## Computed ionisation energy, surface energy relative to the bulk and H2 and electron affinity for films with (11-20) faces

I've put the ionisation energy, surface energy relative to the bulk and H2 and electron affinity of 6 films with (11-20) faces into the table below. The figures come from PBE calculations run in CP2K.

```
crystal          crystal structure             film  ionisation energy (eV)  surface energy against bulk and H2 (J/m²)  electron affinity (eV)
SiGe4Sn(11-20)                P3m1  6.1 Å, H-capped                   4.748                                       0.28                   3.603
SiGe5(11-20)                  P3m1  8.1 Å, H-capped                   4.546                                       0.31                   3.498
GeSn(11-20)                   R-3m  8.8 Å, H-capped                   4.577                                       0.29                   4.340
SiGe(11-20)                  P-3m1  4.0 Å, H-capped                   5.548                                       0.22                   2.821
SiGe2Sn(11-20)                 R3m  8.3 Å, H-capped                   4.644                                       0.24                   3.628
SiGe2Sn3(11-20)               P3m1  6.4 Å, H-capped                   4.818                                       0.26                   3.830
```

- Of all the crystals here, SiGe(11-20) has the highest ionisation energy (5.548 eV) and SiGe5(11-20) the lowest (4.546 eV).
- In most cases a higher surface energy relative to the bulk and H2 goes with a lower ionisation energy, although there are exceptions.
- SiGe4Sn(11-20) has a higher surface energy relative to the bulk and H2 than SiGe2Sn(11-20) (0.28 J/m² against 0.24 J/m²), but its ionisation energy, 4.748 eV, is higher than that of SiGe2Sn(11-20), 4.644 eV.